Listed below are the electron affinity, ionisation energy and band gap of 10 films with (11-20) faces. All values were calculated with WC using GPAW 26.7.0. The calculations were based on structures previously relaxed with PBE.

```
crystal            crystal structure   film  electron affinity (eV)  ionisation energy (eV)  band gap (eV)
CsRbH2(11-20)                   R-3m  4.4 Å                     0.8                   3.188            2.4
GaP(11-20)                  wurtzite  3.9 Å                     3.7                   5.718            2.0
ZnTe(11-20)                 wurtzite  8.7 Å                     3.5                   5.422            1.9
MgZnO2(11-20)                    R3m  9.8 Å                     3.8                   5.627            1.8
In2PN(11-20)                    P3m1  3.9 Å                     3.6                   5.284            1.7
GeSn2Te2Se(11-20)               P3m1  4.3 Å                     3.7                   4.743            1.0
SnPb2SeS2(11-20)                P3m1  6.4 Å                     3.8                   4.347            0.6
In2CS(11-20)                     R3m  5.8 Å                     4.3                   4.705            0.4
GaInBiAs(11-20)                  R3m  6.7 Å                     4.3                   4.539            0.2
Ga2SbAs(11-20)                   R3m  6.4 Å                     4.6                   4.751            0.2
```

The band gap mostly decreases as the electron affinity increases. This does not hold for MgZnO2(11-20) and GeSn2Te2Se(11-20). The electron affinity of MgZnO2(11-20) is larger, 3.8 eV against 3.7 eV, while its band gap is larger, 1.8 eV against 1.0 eV.